# Table of band gap and formation energy for crystals that contain bismuth

For 9 crystals that contain bismuth, band gap and formation energy were computed with rMS-RPBEl, using VASP, and are collected below.

```
crystal,structure,band gap (eV),formation energy (eV/atom)
Ba2BiPO6,Fm-3m,2.600,-1.9609
Ba2BiSbO6,R-3,1.816,-1.9038
Ba2BiAsO6,Fm-3m,1.407,-1.7957
MgBi2O6,C2/m,0.264,-0.9136
Bi4TeSeO4,Cmmm,0.161,-0.7405
Sn3Bi,I-42d,0.000,0.0218
YBi,CsCl type,0.000,-0.7070
Ga3InBBi5,R3m,0.000,0.2646
BaBiO3,R-3,0.000,-1.6713
```

Averaged over the 4 crystals that contain barium, the band gap is 1.456 eV. The remaining crystals average 0.085 eV. Sorting by band gap roughly reverses the order by formation energy, with a larger band gap usually meaning a lower formation energy. An exception is Bi4TeSeO4 against BaBiO3. Its band gap is larger (0.161 eV against 0.000 eV), yet its formation energy is higher (-0.7405 eV/atom against -1.6713 eV/atom). These calculations do not show whether all of these crystals can be made. Some exist only on paper.